### Crystals of space group Pmc2_1 and their calculated band gap on the k-point mesh and volume per atom

The entries in the table are the band gap on the k-point mesh and volume per atom of 14 crystals of space group Pmc2_1, computed with PBE+U in VASP 6.6.1. A gap below 0.1 eV counts as zero.

```
crystal	gap on the k-point mesh (eV)	volume per atom (Å³)
HfMn3B2O8	2.8	11.3
NdTbCo2O6	0.0	11.3
GdTi2AgO6	2.2	11.8
GdFe2BiO6	2.6	12.1
LaYFe2O6	2.8	12.0
KTa2MnO7	0.5	13.7
MnFeO2F2	0.1	11.3
RbKV2F10	2.2	16.5
KNb2VO7	1.8	13.8
VFeO2F2	1.2	11.5
RbTa2CrO7	2.1	14.1
EuGe2SnP3	0.0	23.8
LaDyFe2O6	2.8	12.0
Cs2VCrF10	1.1	18.8
```

No clear trend links the volume per atom to the band gap on the k-point mesh among the entries listed. The mean volume per atom is 12.3 Å³ for the 11 crystals that contain oxygen and 19.7 Å³ for all other crystals in the table. With 11.3 Å³ and 11.5 Å³, HfMn3B2O8 and VFeO2F2 are close in volume per atom, yet their band gap on the k-point mesh is 2.8 eV and 1.2 eV respectively.